Crystals of space group Cmmm that contain molybdenum: formation energy, density and mean nearest-neighbour distance

The table lists the formation energy, density and mean nearest-neighbour distance of 10 crystals of space group Cmmm that contain molybdenum. All values were calculated with SevenNet-l3i5 in SevenNet 0.13.0.

| crystal | formation energy (eV/atom) | density (g/cm³) | mean nearest-neighbour distance (Å) |
|---|---|---|---|
| WMo | -0.04 | 14.443 | 2.75 |
| TaMo | -0.14 | 13.521 | 2.76 |
| HfMo | 0.03 | 12.348 | 2.79 |
| WMo3 | -0.02 | 12.246 | 2.74 |
| TaMo3 | -0.10 | 11.869 | 2.71 |
| FeWMoB2 | -0.42 | 11.272 | 2.13 |
| ZrTaMo | 0.11 | 10.849 | 2.75 |
| NbMo | -0.09 | 9.245 | 2.79 |
| NbMoSe4 | -0.40 | 6.061 | 2.56 |
| Al2Mo | -0.22 | 5.442 | 2.64 |

The mean nearest-neighbour distance and the formation energy tend to rise together. A larger mean nearest-neighbour distance usually goes with a higher formation energy. TaMo and WMo3 go against this trend. TaMo has the larger mean nearest-neighbour distance of the two, 2.76 Å against 2.74 Å. Yet its formation energy is lower: -0.14 eV/atom against -0.02 eV/atom.

NbMo likewise goes against the tendency when set beside ZrTaMo. Its mean nearest-neighbour distance of 2.79 Å exceeds the 2.75 Å of ZrTaMo. However, the formation energy of NbMo is lower: -0.09 eV/atom, against 0.11 eV/atom for ZrTaMo. TaMo and ZrTaMo have nearly the same mean nearest-neighbour distance, 2.76 Å and 2.75 Å. Their formation energy differs clearly: -0.14 eV/atom against 0.11 eV/atom.